Computed longitudinal speed of sound, minimum optical phonon frequency and Debye temperature for crystals that contain lead

This table lists 20 crystals that contain lead. For each one it gives the longitudinal speed of sound, minimum optical phonon frequency and Debye temperature. All values were calculated with PET-OMAD-S in UPET 0.3.1.

| crystal | structure | longitudinal speed of sound (km/s) | min. optical phonon at Γ (cm⁻¹) | elastic Debye temperature (K) |
|---|---|---|---|---|
| GePb5C4 | R3m | 3.34 | 23 | 197.12 |
| Zn2PbN2 | P-3m1 | 4.52 | -88 | 331.46 |
| HgRhPb4 | I422 | 2.61 | 18 | 127.83 |
| GePb4C3 | Amm2 | 3.45 | 40 | 217.74 |
| Ge2Pb2C | Cm | 2.34 | 20 | 131.16 |
| LaPb3 | Cu3Au type | 2.29 | 51 | 98.51 |
| Sn5Pb5Te4S6 | Cm | 2.95 | 19 | 172.71 |
| Ge4SnPb | I-4m2 | 3.55 | 36 | 206.86 |
| Li2InPb | P4/mmm | 2.83 | -34 | 187.70 |
| Cd3Pb3B2C2 | P-6m2 | 3.42 | -41 | 204.74 |
| La2Cu2SnPb | P-6m2 | 3.60 | -69 | 223.53 |
| SnPb3Te2Se2 | C2/m | 3.06 | 19 | 179.32 |
| Cu2HgPbTe4 | I-42m | 3.01 | 34 | 147.09 |
| SiPb2 | Imm2 | 2.73 | 12 | 139.91 |
| Pb5SeS4 | Immm | 3.29 | 31 | 197.06 |
| Ge3Pb | R3m | 3.34 | 24 | 188.06 |
| Pb3Te2S | P-3m1 | 2.94 | 41 | 162.67 |
| CdPbSe2 | Cm | 3.34 | 38 | 194.60 |
| Ru4Si3Pb | R3 | 5.29 | 106 | 376.92 |
| Si2Ge2PbC | Cm | 4.23 | 47 | 252.33 |

The longitudinal speed of sound runs from 2.29 km/s for LaPb3 up to 5.29 km/s for Ru4Si3Pb. Now compare the Debye temperature with the longitudinal speed of sound. A higher Debye temperature mostly comes with a higher longitudinal speed of sound.

The trend isn't perfect. Compare Li2InPb with Cu2HgPbTe4. Debye temperature: 187.70 K and 147.09 K. Longitudinal speed of sound: 2.83 km/s and 3.01 km/s. So Li2InPb has the higher Debye temperature, but its longitudinal speed of sound is lower. One more case is Pb5SeS4 against Ge3Pb. The Debye temperature goes 197.06 K for Pb5SeS4 and 188.06 K for Ge3Pb. The longitudinal speed of sound goes 3.29 km/s for Pb5SeS4 and 3.34 km/s for Ge3Pb. So Pb5SeS4 has the higher Debye temperature, but its longitudinal speed of sound is lower. Mean longitudinal speed of sound: 4.08 km/s for the 3 crystals that contain silicon, 3.17 km/s for the others.

A quick word on the phonon table. We write imaginary frequencies as negative numbers. If you see one, the structure is not stable as it stands.